**Sheets that contain sulfur: interlayer binding energy, band gap and layer spacing**

Listed below are the interlayer binding energy, band gap and layer spacing of 6 sheets that contain sulfur. All values were calculated with LDA using SIESTA.

| crystal | form | binding energy of the two layers (J/m²) | band gap (eV) | layer spacing (Å) |
|---|---|---|---|---|
| NbS2 | turned 180°, S over a hollow | 0.43 | 0.00 | 5.71 |
| TaS2 | parallel, S over a hollow | 0.35 | 0.00 | 5.85 |
| MoTeS | parallel, Te over Mo | 0.33 | 0.00 | 6.46 |
| MoSeS | parallel, S over a hollow | 0.31 | 0.85 | 6.18 |
| SnBiSbS4 | turned 180°, S over a deeper S | 0.29 | 0.43 | 12.33 |
| MoS2 | parallel, S over S | 0.12 | 1.59 | 6.70 |

Among the crystals listed, the layer spacing is largest for SnBiSbS4 at 12.33 Å and smallest for NbS2 at 5.71 Å. Where the interlayer binding energy is higher, the layer spacing is usually smaller. This does not hold for MoTeS and MoSeS. The interlayer binding energy of MoTeS is higher, 0.33 J/m² against 0.31 J/m², while its layer spacing is larger, 6.46 Å against 6.18 Å.